# Computed ionisation energy, electron affinity and band gap for selected films that contain tin

We calculated the ionisation energy, electron affinity and band gap for 9 films that contain tin with r2SCAN in VASP. The results are given in the table. The structures used here had first been relaxed with a different method, PBE.

| crystal | crystal structure | film | ionisation energy (eV) | electron affinity (eV) | band gap (eV) |
|---|---|---|---|---|---|
| PtSnSe4(110) | Imma | 5.4 Å | 5.502 | 5.273 | 0.23 |
| Ge2SnTe3(010) | Cm | 8.6 Å | 4.866 | 4.078 | 0.79 |
| Sn4PbSe5(100) | I4/mmm | 8.6 Å | 4.743 | 3.734 | 1.01 |
| Si3Sn(11-20) | R3m | 12.2 Å, H-capped | 4.676 | 3.565 | 1.11 |
| SnPbTeS(010) | Cm | 4.4 Å | 4.893 | 3.389 | 1.50 |
| SnPbSeS(11-20) | R3m | 4.3 Å | 4.902 | 3.269 | 1.63 |
| TiSnO4(010) | Cmmm | 13.4 Å | 7.659 | 5.455 | 2.20 |
| SnO2(100) | I-4 | 10.0 Å | 8.301 | 6.064 | 2.24 |
| Cs2SnCl6(100) | Fm-3m | 3.8 Å | 7.295 | 3.845 | 3.45 |

In this set, the electron affinity ranged from 3.269 eV for SnPbSeS(11-20) to 6.064 eV for SnO2(100). Crystals with a higher ionisation energy mostly had a larger electron affinity as well, though the tendency was not strict. One exception was SnPbSeS(11-20). Its ionisation energy of 4.902 eV was higher than the 4.743 eV of Sn4PbSe5(100), but its electron affinity of 3.269 eV was smaller than the 3.734 eV of Sn4PbSe5(100). Taking only the 3 crystals that contain lead, we obtained a mean electron affinity of 3.464 eV, compared with 4.713 eV for all others.